Consider the 13 point defects in crystals that contain chlorine in the table below, whose maximum gap near the Fermi level and defect formation energy have been obtained from PBE calculations run in Quantum ESPRESSO.

| crystal | crystal structure | defect | max. gap near the Fermi level (eV) | defect formation energy (eV) |
|---|---|---|---|---|
| LuBi2ClO4 | P4/mmm | Bi-on-Lu antisite, cell of 32 atoms | 1.32 | 6.7 |
| Li5PCl2 | P2/m | Li vacancy (site 1 of 5), cell of 31 atoms | 1.64 | 1.9 |
| Au2BrCl | I4_1md | Au-on-Cl antisite, −2.4% biaxial strain in the (001) plane, cell of 32 atoms | 1.67 | 1.7 |
| Na3BrCl2 | P-6m2 | Cu interstitial, cell of 25 atoms | 1.98 | 3.5 |
| Na2Ag2BrCl3 | Pmm2 | Na-on-Ag antisite (next to 6 Cl), +2.4% biaxial strain in the (001) plane, cell of 32 atoms | 2.28 | −2.8 |
| Li6BrClO2 | P4/mmm | O vacancy, cell of 29 atoms | 2.68 | 6.5 |
| NaCl | rock salt | O interstitial, cell of 33 atoms | 3.43 | 1.3 |
| NaLiBrCl | R3m | Br vacancy, cell of 27 atoms | 3.49 | 4.0 |
| BaCl2 | Pnma | Cl vacancy (12-fold site), cell of 23 atoms | 4.00 | 0.4 |
| Cs2KScCl6 | Fm-3m | K-on-Cs antisite, cell of 30 atoms | 4.02 | 0.5 |
| Na2BrCl | R-3m | Na interstitial, cell of 29 atoms | 4.06 | 2.3 |
| K3BrCl2 | P-6m2 | K vacancy (next to 3 Br and 3 Cl), cell of 23 atoms | 4.65 | 4.6 |
| K2NaCl3 | P-3m1 | K interstitial, −1.2% biaxial strain in the (0001) plane, cell of 25 atoms | 4.95 | 2.2 |

Of all the crystals in the table, the K interstitial in K2NaCl3 has the largest maximum gap near the Fermi level, 4.95 eV, and the Bi-on-Lu antisite in LuBi2ClO4 the smallest, 1.32 eV. No clear connection between the maximum gap near the Fermi level and the defect formation energy can be read from these values. Taking the 3 crystals that contain potassium as one group, we find a mean maximum gap near the Fermi level of 4.54 eV, and for all other crystals 2.65 eV.